This entry holds the surface energy, electron affinity and minimum direct gap of 9 films with (110) faces, as calculated with PBEsol in the unnamed plane-wave code.

```
crystal       crystal structure    film  surface energy (J/m²)  electron affinity (eV)  minimum direct gap (eV)
HfO2(110)                P2_1/c  10.8 Å                  1.485                    2.00                      3.9
Si2N2O(110)              Cmc2_1   4.7 Å                  1.882                    3.43                      3.6
SiO2(110)                C222_1  13.0 Å                  1.843                    4.77                      1.7
ZnTe(110)           zinc blende  15.0 Å                  0.337                    3.53                      1.6
BSbO4(110)             I4_1/amd   4.4 Å                  1.171                    6.50                      1.5
CdTe(110)           zinc blende   6.9 Å                  0.291                    3.74                      1.5
SnO2(110)                  Pbcn  11.0 Å                  1.325                    6.06                      1.2
HgZnTe2(110)              I-42d  13.4 Å                  0.252                    4.12                      0.9
In2SbAs(110)              I-42d   8.9 Å                  0.480                    3.96                      0.8
```

The surface energy is highest for Si2N2O(110), with 1.882 J/m², and lowest for HgZnTe2(110), with 0.252 J/m². Crystals with a higher surface energy tend to have a larger minimum direct gap as well, though not in every case.

SnO2(110) and ZnTe(110) go against this tendency. SnO2(110) has the higher surface energy (1.325 J/m² against 0.337 J/m²), yet its minimum direct gap is smaller (1.2 eV against 1.6 eV). For the 5 entries that contain oxygen, the mean surface energy is 1.541 J/m². The remaining entries give 0.340 J/m².